Calculated defect formation energy and maximum atomic spin moment across point defects in crystals that contain aluminium

The table below lists the defect formation energy and maximum atomic spin moment of 15 point defects in crystals that contain aluminium, all calculated with PBEsol in VASP.

```
crystal,crystal structure,defect,defect formation energy (eV),max. spin moment of an atom (μB)
ScAlCu2O4,P2/m,"O interstitial, cell of 33 atoms",-0.335,0.386
Al2CoNi,Pmma,"Co-on-Ni antisite, cell of 32 atoms",0.174,0.007
Al4CoNiRh2,P4/mmm,"Al-on-Co antisite, cell of 32 atoms",1.491,0.328
Ti2Al3Co,Pmm2,"Al vacancy (site 2 of 6), cell of 47 atoms",2.182,0.874
Al4InSb5,R3m,"Al vacancy (site 3 of 4), cell of 29 atoms",2.405,0.083
AlFe3,Cu3Au type,"Al vacancy, cell of 31 atoms",2.609,2.350
GaAlN2,Pmc2_1,"H interstitial, cell of 33 atoms",2.685,0.266
AlN,wurtzite,"H interstitial, cell of 37 atoms",2.688,0.264
AlCo,C2/m,"Al vacancy, cell of 35 atoms",2.956,0.741
Al3Ga4As7,R3m,"Al vacancy (site 1 of 3), cell of 41 atoms",3.788,0.133
GaAl3N4,Pm,"N interstitial, cell of 33 atoms",4.355,0.388
TaNbAl2N4O2,P1,"N vacancy (site 1 of 4), cell of 29 atoms",4.364,0.272
AlGa3In4N8,Cm,"In vacancy (site 1 of 4), cell of 31 atoms",6.314,0.464
AlCuO2,R-3m,"Cu-on-Al antisite, +0.8% biaxial strain in the (0001) plane, cell of 28 atoms",6.395,0.748
Sc3Al2InN6,P3m1,"Sc vacancy (site 3 of 3), cell of 47 atoms",9.069,0.170
```

In this table, defect formation energy and maximum atomic spin moment show no clear relation to each other. For maximum atomic spin moment, the extremes are the Al vacancy in AlFe3 (2.350 μB), with the largest value, and the Co-on-Ni antisite in Al2CoNi (0.007 μB), with the smallest value. The defects here carry no charge. Energies are given for atoms exchanged with the pure elements.